# A survey of shear modulus and lattice parameter a in crystals of space group P3m1 that contain nitrogen

Here we compare 13 crystals of space group P3m1 that contain nitrogen in terms of their shear modulus and lattice parameter a. The values were computed with PET-MAD-S 1.6, using UPET 0.3.1.

| crystal | shear modulus (GPa) | a (Å) |
|---|---|---|
| Ta2Nb2CN3 | 192.1 | 2.96 |
| ZrWMo4N6 | 171.5 | 2.89 |
| ZrMoCN | 166.4 | 3.04 |
| ZrHfVN3 | 138.2 | 3.17 |
| ZrHfNbN3 | 114.9 | 3.22 |
| ZrHf3Nb2N6 | 112.6 | 3.22 |
| TaWMoN3 | 103.1 | 2.89 |
| NbGaN2 | 83.7 | 3.16 |
| MgSnN2 | 64.2 | 3.42 |
| Sc3AlIn2N6 | 52.9 | 3.47 |
| YGaIn2N4 | 49.3 | 3.52 |
| In2PN | 36.0 | 3.83 |
| ScAlIn4As4N2 | 24.8 | 4.00 |

On the whole, the lattice parameter a is smaller in crystals whose shear modulus is higher, although not in every case. A counterexample is provided by ZrHfVN3 and TaWMoN3. With a shear modulus of 138.2 GPa, ZrHfVN3 lies above TaWMoN3 at 103.1 GPa, but its lattice parameter a, at 3.17 Å, is larger than the 2.89 Å found for TaWMoN3. Of the crystals in the table, Ta2Nb2CN3 has the highest shear modulus, at 192.1 GPa, and ScAlIn4As4N2 the lowest, at 24.8 GPa.